# Table of minimum direct gap and effective hole mass, crystals of space group P3m1

The following table contains the minimum direct gap and effective hole mass of 7 crystals of space group P3m1. All values are calculated, using WC in SIESTA 5.4.2. The structures used here are those obtained from a relaxation with r2SCAN.

| crystal | minimum direct gap (eV) | hole mass (mₑ) |
|---|---|---|
| Sc2BN3 | 2.19 | 1.8 |
| Al2BN3 | 4.67 | 0.8 |
| Mg4TeSe3 | 1.68 | 0.5 |
| Zn3HgS4 | 0.82 | 0.5 |
| Y3Sc2InN6 | 1.06 | 0.4 |
| Zn4TeSe3 | 0.58 | 0.3 |
| Zn6Te3Se2S | 0.56 | 0.3 |

Al2BN3 shows the largest minimum direct gap, 4.67 eV, whereas Zn6Te3Se2S shows the smallest, 0.56 eV. A larger effective hole mass generally goes together with a larger minimum direct gap in this table. Comparing Sc2BN3 with Al2BN3 gives a counterexample. The effective hole mass is larger for Sc2BN3 (1.8 mₑ against 0.8 mₑ), while the minimum direct gap is smaller (2.19 eV against 4.67 eV). The 3 crystals that contain zinc have a mean minimum direct gap of 0.65 eV, the remaining ones a mean of 2.40 eV.